The table below collects the distance to the site's neighbours and change in volume per atom of 9 point defects in crystals that contain nitrogen, all of which were calculated at the PBEsol level with VASP.

| crystal | crystal structure | defect | mean distance to neighbours (Å) | change in volume (%) |
|---|---|---|---|---|
| LuTiN2 | P4/mmm | C-doped, cell of 32 atoms | 2.21 | 0.510 |
| NbN | WC type | 5.56% Sn, +0.75% biaxial strain in the (0001) plane | 2.37 | 0.815 |
| ZrN | rock salt | 12.5% B | 2.31 | 2.441 |
| Hf2Ti3N5 | Immm | 10% Se | 2.46 | 7.072 |
| Al2PN | P3m1 | Mg-doped, +1% biaxial strain in the (0001) plane, cell of 36 atoms | 2.01 | 1.183 |
| BN | zinc blende | Sn-doped, cell of 54 atoms | 1.89 | 5.264 |
| Zr2Hf2CN3 | P3m1 | Sn-doped, cell of 32 atoms | 2.32 | 0.764 |
| Al2InN3 | P3m1 | Cd-doped, cell of 36 atoms | 2.23 | 2.299 |
| InN | wurtzite | 25% C | 2.20 | 1.728 |

The changes in volume per atom do not follow the distances to the site's neighbours in any recognisable way across these crystals. C-doped LuTiN2 has the smallest change in volume per atom in the table, 0.510 %, whereas that of Hf2Ti3N5 with 10% Se, 7.072 %, is the largest.